## Crystals that contain germanium compared by effective electron mass, minimum direct gap and formation energy

We calculated the effective electron mass, minimum direct gap and formation energy for 13 crystals that contain germanium with rVV10 in VASP, and the results are listed below.

| crystal | structure | electron mass (mₑ) | minimum direct gap (eV) | formation energy (eV/atom) |
|---|---|---|---|---|
| Ge2BiSbTe5 | P3m1 | 0.139 | 0.454 | -0.13 |
| Ge2TeSe | Pmc2_1 | 0.205 | 0.538 | -0.15 |
| InGeSb3S7 | P3m1 | 0.231 | 0.538 | -0.42 |
| Ge4TeSe2S | Pm | 0.233 | 0.721 | -0.23 |
| Ge4SnTe4S | R3m | 0.252 | 0.748 | -0.21 |
| MgHfGe2O5 | P3m1 | 0.661 | 1.006 | -2.16 |
| Sc2GeTe4 | R-3m | 1.302 | 1.045 | -0.82 |
| Sc2Ge2O5 | P-3m1 | 0.664 | 1.155 | -2.36 |
| HgGe2Br6 | P-3m1 | 0.491 | 1.724 | -0.80 |
| CdGe2Br6 | P-3m1 | 0.327 | 2.091 | -0.96 |
| MgGe2Br6 | P-3m1 | 0.348 | 2.232 | -1.17 |
| HfTi2Ge3O9 | P4mm | 0.431 | 2.616 | -2.44 |
| Si2GeO6 | C2 | 0.510 | 4.362 | -2.47 |

The formation energy runs from -2.47 eV/atom for Si2GeO6 up to -0.13 eV/atom for Ge2BiSbTe5. Crystals with a higher formation energy mostly have a smaller minimum direct gap. Here is one case that does not fit: the formation energy is -0.80 eV/atom for HgGe2Br6 and -2.16 eV/atom for MgHfGe2O5, while the minimum direct gap is 1.724 eV for HgGe2Br6 and 1.006 eV for MgHfGe2O5, so HgGe2Br6 has the larger minimum direct gap of the two. If you take only the 4 crystals that contain oxygen, their formation energy averages -2.36 eV/atom, compared with -0.54 eV/atom for the rest. HfTi2Ge3O9 and Si2GeO6 are close in formation energy, -2.44 eV/atom against -2.47 eV/atom, yet they differ clearly in minimum direct gap, 2.616 eV against 4.362 eV.